Density, Fermi velocity and mean nearest-neighbour distance of crystals of three elements

The numbers in this table are calculated, not measured: density, Fermi velocity and mean nearest-neighbour distance for 6 crystals of three elements, from PBE runs in the unnamed code. The mean atomic mass is not a calculated result. It follows directly from the formula.

```
crystal,structure,mean atomic mass (u),density (g/cm³),mean Fermi velocity (×10⁵ m/s),mean nearest-neighbour distance (Å)
Si2SnC,Pmm2,46.7,4.379,8.29,2.114
TiPdPt2,P4mm,136.1,14.538,3.98,2.742
ScZn2Ge,P4/mmm,62.1,6.138,8.46,2.811
ZnCd2Ag,Heusler,99.5,8.662,13.42,2.915
AgAuPd2,C2/m,129.4,13.026,5.29,2.848
Cr2CN,P4/mmm,32.5,6.232,2.48,2.048
```

Of all crystals in the table, TiPdPt2 has the highest density (14.538 g/cm³) and Si2SnC the lowest density (4.379 g/cm³). Density and mean atomic mass tend to go up together here: where the density is higher, the mean atomic mass is mostly higher as well. Cr2CN and Si2SnC don't fit this. The density of Cr2CN is higher (6.232 g/cm³ vs. 4.379 g/cm³), but its mean atomic mass of 32.5 u is lower than the 46.7 u of Si2SnC. For Si2SnC, the heavier atoms are outweighed by a larger volume per atom: 17.718 Å³, compared with 8.661 Å³ for Cr2CN. That is why Si2SnC is the less dense of the two.